For 11 crystals that contain nickel, the net spin moment per atom, volume per atom and formation energy were calculated with PBE, using VASP, and are summarised in the table.

| crystal | net moment per atom (μB) | volume per atom (Å³) | formation energy (eV/atom) |
|---|---|---|---|
| Co2Ni2RhC2 (Pbam) | 0.06 | 10.3 | 0.25 |
| Ni21Pb2C6 (Fm-3m) | 0.00 | 10.1 | 0.18 |
| Ni5CuRu (P-6m2) | 0.32 | 11.6 | 0.09 |
| Co3Ni3Pd2 (Pm) | 1.02 | 12.2 | 0.08 |
| Cs3Ga4Ni (Pmmn) | 0.00 | 38.8 | 0.04 |
| Fe2CoNi (Cmmm) | 1.84 | 11.3 | -0.01 |
| Fe4Co3Ni (P4/mmm) | 2.14 | 11.5 | -0.02 |
| Mn3Ni3Sn2 (Pm) | 0.56 | 14.2 | -0.08 |
| Mn5AlNi3Mo3 (P3m1) | 0.04 | 12.3 | -0.09 |
| Ti2FeNiSn2 (P-4m2) | 0.27 | 17.9 | -0.31 |
| Zr4In5Ni2 (P2/m) | 0.00 | 20.6 | -0.38 |

Of the crystals listed, Cs3Ga4Ni has the largest volume per atom, at 38.8 Å³, and Ni21Pb2C6 the smallest, at 10.1 Å³. A larger volume per atom mostly goes with a lower formation energy. The tendency does not hold for Cs3Ga4Ni compared with Mn5AlNi3Mo3. With volume per atom values of 38.8 Å³ and 12.3 Å³, their formation energies are 0.04 eV/atom and -0.09 eV/atom, so the formation energy of Cs3Ga4Ni is higher. A further exception is found for Ni5CuRu and Fe2CoNi: Ni5CuRu has the larger volume per atom (11.6 Å³ against 11.3 Å³), yet its formation energy is higher (0.09 eV/atom against -0.01 eV/atom).